Table of crystals that contain zinc with shear modulus, bulk modulus, longitudinal speed of sound and Poisson's ratio

I computed shear modulus, bulk modulus, longitudinal speed of sound and Poisson's ratio for 7 crystals that contain zinc with PBEsol+U, using VASP. The results are in the table.

| crystal | shear modulus (GPa) | bulk modulus (GPa) | longitudinal speed of sound (km/s) | Poisson's ratio |
|---|---|---|---|---|
| Sr2ZnTeO6 (Fm-3m) | 75 | 140.3 | 6.162 | 0.2722 |
| BaSrZnTeO6 (F-43m) | 67 | 135.3 | 5.785 | 0.2865 |
| Ba2ZnTeO6 (Fm-3m) | 59 | 131.0 | 5.423 | 0.3055 |
| ZnSiSbAs (I2_12_12_1) | 36 | 63.9 | 4.727 | 0.2633 |
| MgZnSi2Sb2As2 (C2) | 28 | 57.7 | 4.628 | 0.2921 |
| Zn2TeSe (P3m1) | 26 | 56.1 | 3.970 | 0.3013 |
| HgZnTe2 (P-4m2) | 18 | 46.0 | 3.170 | 0.3252 |

I sorted by longitudinal speed of sound and by shear modulus. The two orders are identical. Of all entries, Sr2ZnTeO6 has the highest longitudinal speed of sound (6.162 km/s) and HgZnTe2 the lowest (3.170 km/s).